# Electron affinity, mean nearest-neighbour distance, energy above the bulk and minimum direct gap calculated for sheets that contain sulfur

We calculated the electron affinity, mean nearest-neighbour distance, energy above the bulk and minimum direct gap of 6 sheets that contain sulfur with rev-vdW-DF2 in VASP. The table gives the values.

| crystal | form | electron affinity (eV) | mean nearest-neighbour distance (Å) | energy above the bulk (J/m²) | minimum direct gap (eV) |
|---|---|---|---|---|---|
| Pb3SO6 | single layer | 3.44 | 1.90 | 0.62 | 2.858 |
| WS2 | 2 layers | 4.14 | 2.42 | 0.38 | 1.852 |
| Cu2WS4 | 4 layers | 4.36 | 2.27 | 0.32 | 1.845 |
| ZrSeS | 4 layers | 5.48 | 2.61 | 0.35 | 1.165 |
| PtS2 | 3 layers | 5.09 | 2.40 | 0.41 | 1.097 |
| Bi2S2O | 2 layers | 4.58 | 2.51 | 0.60 | 0.729 |

The largest mean nearest-neighbour distance in the table was found for ZrSeS (2.61 Å), the smallest mean nearest-neighbour distance for Pb3SO6 (1.90 Å). The electron affinity and the mean nearest-neighbour distance mostly rose together: crystals with a larger electron affinity generally showed a larger mean nearest-neighbour distance. Cu2WS4 did not follow this tendency. Its electron affinity was larger than that of WS2 (4.36 eV against 4.14 eV), yet its mean nearest-neighbour distance was smaller, at 2.27 Å against 2.42 Å.